Here we compare 11 crystals that contain tantalum in terms of their mean nearest-neighbour distance and density. The values were computed with CHGNet 0.3.0, using the chgnet package. Unlike the other columns, the mean atomic mass is not calculated but read off from the formula.

```json
[
  {"crystal": "TiTa", "structure": "Cmmm", "mean nearest-neighbour distance (Å)": 2.818, "density (g/cm³)": 10.8, "mean atomic mass (u)": 114.41},
  {"crystal": "TiTa", "structure": "Pmmn", "mean nearest-neighbour distance (Å)": 2.856, "density (g/cm³)": 10.6, "mean atomic mass (u)": 114.41},
  {"crystal": "TaCo6W", "structure": "P4/mmm", "mean nearest-neighbour distance (Å)": 2.542, "density (g/cm³)": 12.6, "mean atomic mass (u)": 89.80},
  {"crystal": "TaNbN2", "structure": "C2/m", "mean nearest-neighbour distance (Å)": 2.164, "density (g/cm³)": 11.4, "mean atomic mass (u)": 75.47},
  {"crystal": "ZrTaC2", "structure": "R-3m", "mean nearest-neighbour distance (Å)": 2.276, "density (g/cm³)": 10.2, "mean atomic mass (u)": 74.05},
  {"crystal": "TaVN2", "structure": "P3m1", "mean nearest-neighbour distance (Å)": 1.963, "density (g/cm³)": 9.0, "mean atomic mass (u)": 64.98},
  {"crystal": "La2TaAsO8", "structure": "Cm", "mean nearest-neighbour distance (Å)": 1.987, "density (g/cm³)": 6.9, "mean atomic mass (u)": 55.14},
  {"crystal": "Ta3Al3N8", "structure": "P-6", "mean nearest-neighbour distance (Å)": 1.881, "density (g/cm³)": 6.1, "mean atomic mass (u)": 52.56},
  {"crystal": "TaNbO5", "structure": "P2_1/m", "mean nearest-neighbour distance (Å)": 1.951, "density (g/cm³)": 5.9, "mean atomic mass (u)": 50.55},
  {"crystal": "KLiTa2O6", "structure": "R3", "mean nearest-neighbour distance (Å)": 2.024, "density (g/cm³)": 6.5, "mean atomic mass (u)": 50.39},
  {"crystal": "TaVO4", "structure": "Cmmm", "mean nearest-neighbour distance (Å)": 2.004, "density (g/cm³)": 7.1, "mean atomic mass (u)": 49.31}
]
```

As a rule, crystals with a larger mean nearest-neighbour distance also tend to have a higher density, though the tendency is not strict. One exception is KLiTa2O6: its mean nearest-neighbour distance of 2.024 Å is larger than that of TaVN2 (1.963 Å), but its density, 6.5 g/cm³, is lower than the 9.0 g/cm³ of TaVN2. Likewise, TiTa (Pmmn) and TaCo6W do not follow the general pattern: the mean nearest-neighbour distance is larger for TiTa (Pmmn) (2.856 Å) than for TaCo6W (2.542 Å), while the density is lower for TiTa (Pmmn) (10.6 g/cm³) than for TaCo6W (12.6 g/cm³). TaVN2 and TaNbO5 have almost equal mean nearest-neighbour distance, 1.963 Å and 1.951 Å, yet their density is quite different: 9.0 g/cm³ for the first and 5.9 g/cm³ for the second. The mean nearest-neighbour distance is largest for TiTa (Pmmn) (2.856 Å) and smallest for Ta3Al3N8 (1.881 Å).